**Crystals of space group I4/mmm: volume per atom and net spin moment per atom**

For 6 crystals of space group I4/mmm, the volume per atom and net spin moment per atom were calculated with PBE, using SIESTA, and are given below.

\begin{tabular}{lrr}
\hline
crystal & volume per atom (Å³) & net moment per atom (μB) \\
\hline
Zr2VN3 & 11.426 & 0.00 \\
Ca3Ru2O7 & 12.604 & 0.32 \\
Sr3Ru2O7 & 13.489 & 0.32 \\
Ba3Ru2O7 & 14.774 & 0.33 \\
Ca2CrCl2O2 & 17.028 & 0.57 \\
VO2 & 23.802 & 0.33 \\
\hline
\end{tabular}

No crystal in the table had a volume per atom above that of VO2, which was 23.802 Å³, or below that of Zr2VN3, which was 11.426 Å³. Where the volume per atom was larger, the net spin moment per atom was usually larger too.

One counterexample was VO2, whose volume per atom of 23.802 Å³ was larger than that of Ca2CrCl2O2, at 17.028 Å³. Its net spin moment per atom, 0.33 μB, was nevertheless smaller than the 0.57 μB found for Ca2CrCl2O2. The series Ca3Ru2O7 12.604 Å³, Sr3Ru2O7 13.489 Å³, Ba3Ru2O7 14.774 Å³ differed in one element only, taken from successive rows of one group. Each step down gave a higher volume per atom. The 3 crystals that contain ruthenium had a mean volume per atom of 13.622 Å³, the others one of 17.419 Å³. As is usual for PBE, the calculated volumes tend to be slightly larger than measured ones, so the densities are slightly low.